**Table of formation energy, volume per atom and net spin moment per atom for crystals of three elements**

Below are the formation energy, volume per atom and net spin moment per atom of 8 crystals of three elements. They were calculated with PBE+U. The program was VASP. The formula of each crystal gives its mean atomic mass. No calculation is involved in that value.

```
crystal	structure	mean atomic mass (u)	formation energy (eV/atom)	volume per atom (Å³)	net moment per atom (μB)
GdOsB4	Pbam	65.12	-0.53	10.4	1.17
Na4Mn5O12	P-3	26.60	-1.81	10.8	0.71
Mn2Ir2O7	Fd-3m	55.12	-1.53	11.5	0.80
K3Mn2F9	P1	28.44	-2.94	16.7	0.57
Gd2Cd8Ag3	I-42m	118.26	-0.12	23.3	0.00
Tl4CoF7	I-4m2	84.12	-2.02	24.9	0.00
Eu2FeSb2	P6_3mc	120.66	-0.52	29.6	0.00
Eu4SnSb2	I-42d	138.58	-0.83	34.7	0.00
```

As a rule, a larger net spin moment per atom goes with a smaller volume per atom in this table. Compare Mn2Ir2O7 with Na4Mn5O12. The net spin moment per atom is larger for Mn2Ir2O7 (0.80 μB against 0.71 μB). The volume per atom is larger for Mn2Ir2O7 (11.5 Å³ against 10.8 Å³). This runs against the tendency. Of the crystals in the table, 3 contain manganese. For these, the net spin moment per atom averages 0.69 μB. For the rest, it averages 0.23 μB.